The table below lists the minimum direct gap, electron affinity, surface energy and ionisation energy of 6 films that contain selenium, calculated with r2SCAN in VASP 6.6.1.

| crystal | crystal structure | film | minimum direct gap (eV) | electron affinity (eV) | surface energy (J/m²) | ionisation energy (eV) |
|---|---|---|---|---|---|---|
| ZnSe(11-20) | wurtzite | 6.1 Å | 2.81 | 3.374 | 0.405 | 6.2 |
| MgCd2Te2Se(010) | Cm | 6.7 Å | 2.27 | 3.538 | 0.351 | 5.8 |
| CuBiSeO(100) | P4/nmm | 3.9 Å | 0.71 | 3.305 | 0.443 | 3.9 |
| Mg4Se3S(11-20) | P-6m2 | 11.1 Å | 2.84 | 2.751 | 0.492 | 5.6 |
| ZnHgTeSe(11-20) | P3m1 | 6.4 Å | 1.82 | 3.802 | 0.123 | 5.6 |
| Cu2SiSe3(010) | Cc | 11.6 Å | 0.92 | 4.814 | 0.382 | 5.3 |

On the whole, a larger minimum direct gap is accompanied by a higher ionisation energy. One departure from the trend concerns Mg4Se3S(11-20) and MgCd2Te2Se(010). With 2.84 eV against 2.27 eV, Mg4Se3S(11-20) has the larger minimum direct gap, but its ionisation energy (5.6 eV) is lower than that of MgCd2Te2Se(010) (5.8 eV).